### Point defects in crystals that contain lead compared by outward shift of the neighbours and defect formation energy

The table below gives the calculated outward shift of the neighbours and defect formation energy of 15 point defects in crystals that contain lead, obtained with r2SCAN in VASP 6.6.1.

```
crystal    crystal structure                                             defect  mean outward shift of neighbours (Å)  defect formation energy (eV)
SnPbSeS                 Pmm2                Pb-on-Sn antisite, cell of 32 atoms                                  0.03                        -0.535
Au2Pb            cubic Laves                       Au vacancy, cell of 23 atoms                                 -0.05                         0.561
PdPb2                 I4/mcm                       Pb vacancy, cell of 23 atoms                                 -0.03                         0.900
HgPbS2                   R3m                Hg-on-Pb antisite, cell of 28 atoms                                  0.08                         0.964
Sn4PbTe5              I4/mmm         Sn vacancy (site 1 of 2), cell of 29 atoms                                  0.03                         1.076
PbBi2Te4                   –         Bi-on-Pb antisite, sheet, cell of 28 atoms                                 -0.05                         1.236
MgPb2Se2S              P-3m1                Pb-on-Mg antisite, cell of 24 atoms                                  0.16                         1.728
PbS                rock salt                 S-on-Pb antisite, cell of 32 atoms                                  0.04                         1.761
SrYPb6                 Fm-3m                       Sr vacancy, cell of 31 atoms                                 -0.15                         1.957
PbCl2               fluorite                       Pb vacancy, cell of 23 atoms                                  0.15                         2.092
Pb3TeSe2                P2/m         Pb vacancy (site 4 of 4), cell of 23 atoms                                  0.07                         2.387
Pb2TeSe                   Cm  Pb-on-Se antisite (site 2 of 3), cell of 24 atoms                                  0.06                         2.860
CdPb3Se3S                R3m                 Pb-on-S antisite, cell of 32 atoms                                  0.09                         3.323
PbSb2O6                P-31m                        O vacancy, cell of 26 atoms                                 -0.05                         3.720
Nb3Pb                  Pm-3n                       Pb vacancy, cell of 31 atoms                                 -0.07                         3.752
```

We see no obvious link between outward shift of the neighbours and defect formation energy in this set. Each defect is neutral, and its energy assumes atoms are exchanged with the pure elements.